# Crystals that contain indium: minimum direct gaps

Below are the minimum direct gaps of 13 crystals that contain indium. They come from HSE06 calculations in the unnamed code. The crystal structures were relaxed with r2SCAN beforehand. Mean atomic masses are taken from the formula alone.

```
crystal,mean atomic mass (u),minimum direct gap (eV)
In2O3 (R-3c),55.5,2.7
In2O3 (C2/m),55.5,2.6
AlIn2P3 (Imm2),58.3,2.1
InP (zinc blende),72.9,1.4
Ga2In2AsP3 (R3m),67.1,1.3
AlIn2As3 (Imm2),80.2,1.1
In4AsP3 (R3m),78.4,1.0
AlIn2Sb3 (Imm2),103.7,0.9
InN (wurtzite),64.4,0.7
InAs (wurtzite),94.9,0.4
InAs (zinc blende),94.9,0.3
InSb (wurtzite),118.3,0.3
InSb (zinc blende),118.3,0.2
```

Crystals with a higher mean atomic mass tend to have a smaller minimum direct gap. Compare AlIn2As3 with InN. The mean atomic mass of AlIn2As3 is higher, at 80.2 u against 64.4 u. But its minimum direct gap is larger, at 1.1 eV against 0.7 eV.

The 3 crystals that contain antimony have a mean minimum direct gap of 0.5 eV. The others have a mean of 1.4 eV. The minimum direct gap is largest for In2O3 (R-3c), at 2.7 eV, and smallest for InSb (zinc blende), at 0.2 eV.